## Table: effective hole mass and band gap for crystals that contain rubidium

Runs with PBEsol in VASP give the effective hole mass and band gap of 15 crystals that contain rubidium shown below.

\begin{tabular}{lrrr}
\hline
crystal & structure & hole mass (mₑ) & band gap (eV) \\
\hline
Cs3RbSe6 & Cm & 1.49 & 0.631 \\
Rb2SrSnIBr5 & Pmmm & 0.18 & 1.117 \\
RbTe & Pbam & 0.55 & 0.849 \\
Cs3RbH4 & Pm-3m & 0.58 & 1.584 \\
Rb2YCuCl6 & Fm-3m & 1.34 & 2.587 \\
Rb2Pd3Te4 & Fddd & 0.64 & 0.400 \\
RbPbI2Br & Pmmm & 0.40 & 2.030 \\
RbNaO & P4/nmm & 2.84 & 0.846 \\
Rb4CuIrC4 & P-3m1 & 0.60 & 0.675 \\
Rb4PdPt & R-3m & 1.71 & 0.976 \\
RbBr2F & P4/mmm & 1.64 & 1.453 \\
Cs3RbO4 & C2 & 1.66 & 1.720 \\
RbInTe2 & I4/mcm & 0.68 & 1.021 \\
RbYBr2Cl2 & R3m & 1.18 & 4.021 \\
RbKAl2H8 & Cmmm & 0.80 & 2.152 \\
\hline
\end{tabular}

The effective hole mass is largest for RbNaO, at 2.84 mₑ, and smallest for Rb2SrSnIBr5, at 0.18 mₑ. Sorted by band gap, the crystals show no clear pattern in effective hole mass.